Below are 9 crystals of space group R-3. Their minimum direct gaps were calculated with PBE+D3(BJ). The program was GPAW. Before these calculations, all structures were relaxed with PBE. The mean atomic mass was not calculated. It is taken from the formula.

```
crystal,mean atomic mass (u),minimum direct gap (eV)
CsBiF6,57,3.0
Cd4SiGeSn2O12,49,0.8
GaInO3,47,1.7
ZnSnO3,46,1.3
AlGaS3,39,1.5
ZnGeO3,37,2.2
AlGaO3,29,3.9
ZnSiO3,28,3.7
Si5P6O25,20,5.6
```

No crystal in the table has a minimum direct gap above that of Si5P6O25, which is 5.6 eV. No crystal has one below that of Cd4SiGeSn2O12, which is 0.8 eV. Crystals with a higher mean atomic mass mostly have a smaller minimum direct gap. The tendency does not hold for CsBiF6 and ZnSnO3. The mean atomic mass of CsBiF6 is 57 u, that of ZnSnO3 is 46 u. The minimum direct gap of CsBiF6 is 3.0 eV, that of ZnSnO3 is 1.3 eV, so it is larger for CsBiF6.